## Calculated band gap and effective electron mass of crystals that contain oxygen

The table below lists the band gap and effective electron mass I have calculated so far for 11 crystals that contain oxygen, using vdW-DF-C09 in SIESTA 5.4.2. I did not relax the structures in this step. They come from an earlier relaxation with PBEsol. Unlike the other columns, the mean atomic mass needs no calculation beyond the formula.

```
crystal     structure  mean atomic mass (u)  band gap (eV)  electron mass (mₑ)
SrCaZr2O6       I-42m                    41            3.7                0.89
Sr2ZrHfO6        P4mm                    54            3.4                0.56
AlBiO3            R3c                    57            2.8                0.41
SrLi2Nb2O7     I4/mmm                    33            1.5                0.40
AlGaCu2O4        P312                    36            1.5                0.53
LuNb4AgO12        P-1                    47            2.3                1.80
GaInO3             Cm                    47            1.4                0.19
La2ScInO6      P2_1/c                    53            4.3                0.83
Sr2ZrHfO6        I4/m                    54            3.8                0.66
ZrHfTiGeO8         Pm                    43            1.8                0.80
BaNaZrBiO6      F-43m                    56            1.2                0.33
```

The effective electron mass ranges from 0.19 mₑ for GaInO3 to 1.80 mₑ for LuNb4AgO12. On the whole, a larger effective electron mass is mostly found in the crystals whose band gap is larger. I note an exception in Sr2ZrHfO6 (I4/m) compared with LuNb4AgO12: its band gap is larger (3.8 eV versus 2.3 eV), while its effective electron mass is smaller (0.66 mₑ versus 1.80 mₑ).